# Calculated values of net spin moment per atom, work function, surface energy and mean nearest-neighbour distance, films that contain cobalt

Below are the net spin moment per atom, work function, surface energy and mean nearest-neighbour distance of 11 films that contain cobalt. All values come from PBEsol calculations run in VASP.

| crystal | crystal structure | film | net moment per atom (μB) | work function (eV) | surface energy (J/m²) | mean nearest-neighbour distance (Å) |
|---|---|---|---|---|---|---|
| ZrGaCo2(110) | Heusler | 4.2 Å | 0.0 | 3.933 | 1.822 | 2.4038 |
| FeCoB(010) | Ima2 | 5.0 Å | 1.0 | 3.968 | 3.567 | 1.9885 |
| CoRh(11-20) | WC type | 7.8 Å | 1.3 | 4.514 | 2.745 | 2.4508 |
| EuCo2As2(101) | I4/mmm | 11.1 Å | 1.5 | 4.572 | 1.285 | 2.3948 |
| Co3Pd(100) | Imm2 | 3.9 Å | 1.5 | 4.652 | 2.499 | 2.3467 |
| MnFe2Co(110) | P4mm | 3.9 Å | 2.6 | 4.686 | 2.891 | 2.3553 |
| FeCo4(110) | I4/mmm | 6.9 Å | 1.9 | 4.722 | 2.906 | 2.4056 |
| Co2Si(001) | Pnma | 7.0 Å | 0.4 | 4.756 | 2.635 | 2.2898 |
| CoCu(10-10) | P-3m1 | 4.3 Å | 0.8 | 4.870 | 2.162 | 2.4150 |
| Co2B(101) | I4/mcm | 4.8 Å | 0.7 | 4.886 | 3.116 | 2.0409 |
| CoNiPdPt(110) | P4mm | 5.6 Å | 0.9 | 5.161 | 2.367 | 2.5493 |

Sorting by net spin moment per atom does not produce any recognizable order in the surface energy. Averaged over the 3 crystals that contain iron, the net spin moment per atom is 1.8 μB. For the rest of the table the mean is 0.9 μB.